Using Quantum ESPRESSO, I obtained the electron affinity, ionisation energy and minimum direct gap of 12 films with (100) faces at the PBEsol level. These calculated values are listed in the table. I took the crystal structures from earlier relaxations performed with PBE.

| crystal | crystal structure | film | electron affinity (eV) | ionisation energy (eV) | minimum direct gap (eV) |
|---|---|---|---|---|---|
| HfNF(100) | Pmn2_1 | 8.3 Å | 2.436 | 4.378 | 1.942 |
| HfO2(100) | P4_2/nmc | 5.4 Å | 2.216 | 4.854 | 2.638 |
| AlIn2As3(100) | I-4m2 | 8.5 Å | 4.072 | 5.017 | 0.944 |
| ZrO2(100) | P4_2/nmc | 9.1 Å | 2.222 | 5.118 | 3.069 |
| Al5SbAsP3(100) | – | 8 Å, Sb at the surface | 4.271 | 5.429 | 1.166 |
| Cd3TeSeS(100) | Imm2 | 8.9 Å | 4.366 | 5.467 | 1.101 |
| Nb2O5(100) | C2/m | 6.5 Å | 3.837 | 5.914 | 2.904 |
| ZrTiO4(100) | – | 8 Å, O at the surface | 3.943 | 6.872 | 3.187 |
| YTaO4(100) | I-4m2 | 4.0 Å | 2.718 | 7.067 | 4.735 |
| ZrHfTi2O8(100) | I-4m2 | 6.8 Å | 4.061 | 7.204 | 3.234 |
| SiO2(100) | I4_1/amd | 7.1 Å | 2.934 | 7.213 | 4.492 |
| RbAlF4(100) | P4/mbm | 10.4 Å | 1.467 | 7.414 | 5.947 |

The ionisation energy and the minimum direct gap broadly go together in this table. A higher ionisation energy usually comes with a larger minimum direct gap. I find a departure from this tendency in Cd3TeSeS(100) and HfO2(100). The ionisation energy is 5.467 eV for Cd3TeSeS(100) and 4.854 eV for HfO2(100), so it is higher for Cd3TeSeS(100), yet the minimum direct gap of Cd3TeSeS(100), 1.101 eV, is smaller than the 2.638 eV of HfO2(100). The calculated minimum direct gap is smallest for AlIn2As3(100), with 0.944 eV, and largest for RbAlF4(100), with 5.947 eV.